**Crystals of space group P2_1/c that contain bromine compared by band gaps**

This entry covers 6 crystals of space group P2_1/c that contain bromine. Their band gaps were calculated with PBEsol, using Quantum ESPRESSO 7.5. The mean atomic mass is given for reference. It follows from the formula alone.

| crystal | band gap (eV) | mean atomic mass (u) |
|---|---|---|
| RbInBr4 | 1.86 | 86.7 |
| RbAuBr4 | 1.45 | 100.3 |
| RbTlBr4 | 0.94 | 101.6 |
| CrInBr3 | 0.22 | 81.3 |
| LiScBr2N2 | 0.00 | 40.0 |
| InCuBr3 | 0.00 | 83.6 |

A higher mean atomic mass usually goes with a larger band gap here. This is a tendency, not a strict rule. Compare RbTlBr4 with RbInBr4. The mean atomic mass of RbTlBr4 is higher, at 101.6 u versus 86.7 u. Its band gap, at 0.94 eV versus 1.86 eV, is smaller all the same. Averaged over the 3 crystals that contain rubidium, the band gap is 1.42 eV. Averaged over all others, it is 0.07 eV.